All entries are calculated values: the gap between filled and empty levels and maximum shift of a host atom of 13 tellurium vacancies, computed with r2SCAN using VASP.

```
crystal	crystal structure	defect	gap between filled and empty levels (eV)	max. shift of a host atom (Å)
Zn5Te4Se	Cm	Te vacancy (site 2 of 4), cell of 29 atoms	1.440	1.12
Cd5Te4Se	R3m	Te vacancy (site 3 of 4), cell of 29 atoms	0.862	0.86
ZnCd4Te5	R3m	Te vacancy (site 1 of 5), cell of 29 atoms	1.163	0.84
Zn3Te2Se	P3m1	Te vacancy (site 3 of 4), cell of 35 atoms	1.039	0.83
ZnCdTe2	P3m1	Te vacancy (next to 3 Cd and 1 Zn), cell of 35 atoms	1.383	0.76
Ge6Te5Se	Cm	Te vacancy (site 1 of 5), cell of 35 atoms	0.277	0.71
Sn3Te2S	P-3m1	Te vacancy, cell of 23 atoms	0.304	0.55
BiSbTe3	–	Te vacancy (next to 3 Bi and 3 Sb), sheet, cell of 19 atoms	0.445	0.54
BiSbTe2Se	–	Te vacancy (site 3 of 4), sheet, cell of 19 atoms	0.552	0.41
KInTe2	I4/mcm	Te vacancy, cell of 31 atoms	1.062	0.37
Y2TeO2	I4/mmm	Te vacancy, cell of 24 atoms	0.087	0.26
PtTe2	Pa-3	Te vacancy, cell of 23 atoms	0.000	0.23
Mg5Te3Se2	C2/m	Te vacancy (site 2 of 2), cell of 39 atoms	0.000	0.14
```

For the crystals that contain zinc, 4 in number, the gap between filled and empty levels averages 1.256 eV. The others average 0.399 eV. A larger gap between filled and empty levels is, for most entries, accompanied by a larger maximum shift of a host atom. The Te vacancy in KInTe2 and the Te vacancy in Ge6Te5Se run counter to this tendency. With 1.062 eV, the Te vacancy in KInTe2 has a larger gap between filled and empty levels than the Te vacancy in Ge6Te5Se with 0.277 eV, but a smaller maximum shift of a host atom: 0.37 Å compared with 0.71 Å. The tendency is also not followed by the Te vacancy in ZnCdTe2 relative to the Te vacancy in Cd5Te4Se. The gap between filled and empty levels is larger for the Te vacancy in ZnCdTe2 (1.383 eV) than for the Te vacancy in Cd5Te4Se (0.862 eV), whereas the maximum shift of a host atom is smaller for the Te vacancy in ZnCdTe2 (0.76 Å) than for the Te vacancy in Cd5Te4Se (0.86 Å).